# Calculated outward shift of the neighbours and defect formation energy for oxygen vacancies

I calculated the outward shift of the neighbours and defect formation energy of 9 oxygen vacancies with SevenNet-l3i5 in SevenNet, and the table below lists the results.

| crystal | crystal structure | defect | mean outward shift of neighbours (Å) | defect formation energy (eV) |
|---|---|---|---|---|
| LiNbO2 | P6_3/mmc | O vacancy, cell of 31 atoms | 0.05 | 5.425 |
| Zr3HfO8 | Immm | O vacancy (site 1 of 3), cell of 23 atoms | 0.04 | 6.539 |
| Ba2HfNbO6 | P4/mmm | O vacancy (next to 1 Hf and 1 Nb), cell of 29 atoms | 0.00 | 6.153 |
| HfO2 | P2_1/c | O vacancy (4-fold site), cell of 23 atoms | −0.01 | 7.084 |
| Ta2O5 | Pbam | O vacancy (site 1 of 3), cell of 27 atoms | −0.02 | 6.048 |
| Mg2ZnO3 | Immm | O vacancy (site 2 of 2), cell of 29 atoms | −0.06 | 5.641 |
| ZnAlGaO4 | R3m | O vacancy (next to 1 Ga and 3 Zn), cell of 27 atoms | −0.08 | 3.520 |
| YTaSi2O8 | I-4 | O vacancy (site 1 of 2), cell of 23 atoms | −0.12 | 5.383 |
| SiGeSn2O8 | Cmmm | O vacancy (next to 1 Ge and 2 Sn), cell of 23 atoms | −0.13 | 3.816 |

In this set the outward shift of the neighbours is smallest for the O vacancy in SiGeSn2O8 (−0.13 Å) and largest for the O vacancy in LiNbO2 (0.05 Å). On the whole, the defect formation energy is higher where the outward shift of the neighbours is larger. Compare the O vacancy in LiNbO2 with the O vacancy in HfO2: the first has the larger outward shift of the neighbours (0.05 Å against −0.01 Å) and still the lower defect formation energy (5.425 eV against 7.084 eV). For the 3 entries that contain hafnium, the mean outward shift of the neighbours comes to 0.01 Å, compared with −0.06 Å for all others. The defects are neutral, and their energies are for atoms exchanged with the pure elements.